Listed below are the mean nearest-neighbour distance, density of states near the Fermi level, degree of spin polarisation near the Fermi level and maximum atomic spin moment of 14 crystals of two elements, as calculated with PBEsol in Quantum ESPRESSO.

```
crystal,mean nearest-neighbour distance (Å),DOS within 0.2 eV of the Fermi level (states/eV per atom),degree of spin polarisation (%),max. spin moment of an atom (μB)
NiO (P6_3/mmc),1.9614,1.03,16.66,0.3
NiCu (P4/nmm),2.4480,1.07,57.46,0.4
VAl2 (I4/mmm),2.6204,0.96,24.05,0.5
Ni3Pd (R-3m),2.4630,1.61,77.32,0.8
Ni2Pd (C2/c),2.5091,1.60,80.60,0.8
NiPd (Pmmn),2.5100,1.56,79.55,0.8
NiPt (WC type),2.6030,1.70,75.49,0.9
Mn3Sn (P6_3/mmc),2.4969,1.00,19.59,1.6
CoCu5 (P4/mmm),2.4821,0.58,49.87,1.7
CrO2 (P4_2/mnm),1.8858,0.26,100.00,1.7
CoCu3 (Cmme),2.4125,0.58,47.11,1.8
CrSb2 (Pnnm),2.6576,0.56,88.24,2.0
MnSn2 (I4/mcm),2.7338,0.53,32.21,2.3
Fe3Sn (P6_3/mmc),2.5026,0.64,5.07,2.3
```

Averaged over the 6 crystals that contain nickel, the maximum atomic spin moment is 0.7 μB, against 1.7 μB for the rest. On the whole, maximum atomic spin moment and density of states near the Fermi level move in opposite directions: where the maximum atomic spin moment is larger, the density of states near the Fermi level tends to be lower. Against this tendency, NiPt has a larger maximum atomic spin moment than NiO (0.9 μB against 0.3 μB) but a higher density of states near the Fermi level (1.70 states/eV per atom against 1.03 states/eV per atom).